## Formation energy and product of resistivity and mean free path of crystals of space group I4/mcm

For 8 crystals of space group I4/mcm, we calculated the formation energy and product of resistivity and mean free path with r2SCAN, using the unnamed code. The results are collected in the table below.

\begin{tabular}{lrr}
\hline
crystal & formation energy (eV/atom) & resistivity × mean free path (×10⁻¹⁶ Ω m²) \\
\hline
Zr2Ir & -0.7393 & 15.04 \\
Ta2Si & -0.6044 & 17.04 \\
Zr2Ni & -0.3149 & 14.46 \\
Na2Au & -0.2838 & 15.63 \\
Na2In & -0.1314 & 16.33 \\
Na2Li & 0.0503 & 14.09 \\
CoSn2 & 0.1079 & 14.03 \\
CuIr2 & 0.4082 & 9.37 \\
\hline
\end{tabular}

- As a rule, the formation energy tends to be lower where the product of resistivity and mean free path is larger.
- An example that does not fit is Na2In, whose product of resistivity and mean free path (16.33 ×10⁻¹⁶ Ω m²) is larger than that of Zr2Ir (15.04 ×10⁻¹⁶ Ω m²), although its formation energy (-0.1314 eV/atom) is higher than that of Zr2Ir (-0.7393 eV/atom).
- The highest formation energy belongs to CuIr2, at 0.4082 eV/atom. The lowest belongs to Zr2Ir, at -0.7393 eV/atom.